Table of point defects in crystals that contain sulfur with defect formation energy and gap between filled and empty levels

This table covers 7 point defects in crystals that contain sulfur. For each crystal it gives the defect formation energy and gap between filled and empty levels. The values come from calculations with PBE in VASP 6.6.1.

```
crystal      crystal structure                                                                                              defect  defect formation energy (eV)  gap between filled and empty levels (eV)
Ga3InS6                     R3                                                   In-on-Ga antisite (site 3 of 3), cell of 30 atoms                          0.11                                       0.3
SnPbTeS                    R3m                                                                 Te-on-Sn antisite, cell of 28 atoms                          1.61                                       0.1
Zn3CdTe2SeS                 Cm                                                                 Se-on-Cd antisite, cell of 32 atoms                          2.12                                       0.8
Ga2SeS                       –                             Se-on-Ga antisite (next to 1 Ga, 1 S and 2 Se), sheet, cell of 36 atoms                          2.78                                       0.2
ZnS                zinc blende                                                                   Cu interstitial, cell of 33 atoms                          2.92                                       0.0
Al5CuS8                  F-43m                                                          Al vacancy (6-fold site), cell of 27 atoms                          4.92                                       0.0
ZnBeS2                    P3m1  Be-on-S antisite (next to 3 Be and 1 Zn), −3% biaxial strain in the (0001) plane, cell of 36 atoms                          6.67                                       0.0
```

Compare the gap between filled and empty levels with the defect formation energy. Where the gap between filled and empty levels is larger, the defect formation energy tends to be lower. The tendency does not hold for the Se-on-Cd antisite in Zn3CdTe2SeS and the In-on-Ga antisite in Ga3InS6. The gap between filled and empty levels of the Se-on-Cd antisite in Zn3CdTe2SeS is 0.8 eV, that of the In-on-Ga antisite in Ga3InS6 is 0.3 eV. The defect formation energy of the Se-on-Cd antisite in Zn3CdTe2SeS is 2.12 eV, that of the In-on-Ga antisite in Ga3InS6 is 0.11 eV, so it is higher for the Se-on-Cd antisite in Zn3CdTe2SeS.